Calculations with PBE0@PBE in GPAW 26.7.0 give the band gaps listed below for 10 crystals that contain phosphorus. The structures entering these calculations were taken from an earlier relaxation with PBEsol. Unlike the other columns, the mean atomic mass is not calculated but taken from the formula.

```
crystal,structure,mean atomic mass (u),band gap (eV)
Ga3AsP2O12,C2,29.9,6.502
ZnSiP2,I-42d,38.9,2.600
Ca4AsPO,I4mm,40.3,2.830
AlGaAsP,Pmm2,50.7,2.487
AlGaAsP,Fmm2,50.7,2.491
Ga4SbAs2P3,Cm,64.3,1.119
Ga2SbP,P-4m2,73.0,1.364
RbBa2PCl2,P-6m2,77.0,2.790
Sn4P4I3Br,Cm,88.3,1.548
Ba2PbP2,Cmc2_1,108.8,1.206
```

The band gap ranges from 1.119 eV for Ga4SbAs2P3 to 6.502 eV for Ga3AsP2O12. The mean atomic mass broadly runs against the band gap: where the band gap is larger, the mean atomic mass is mostly lower. One exception concerns RbBa2PCl2 and AlGaAsP (Pmm2). The band gap is larger for RbBa2PCl2 (2.790 eV) than for AlGaAsP (Pmm2) (2.487 eV), while the mean atomic mass of RbBa2PCl2, at 77.0 u, is higher than that of AlGaAsP (Pmm2), at 50.7 u. Although the band gap of Ca4AsPO (2.830 eV) is close to that of RbBa2PCl2 (2.790 eV), their mean atomic mass differs clearly: 40.3 u against 77.0 u.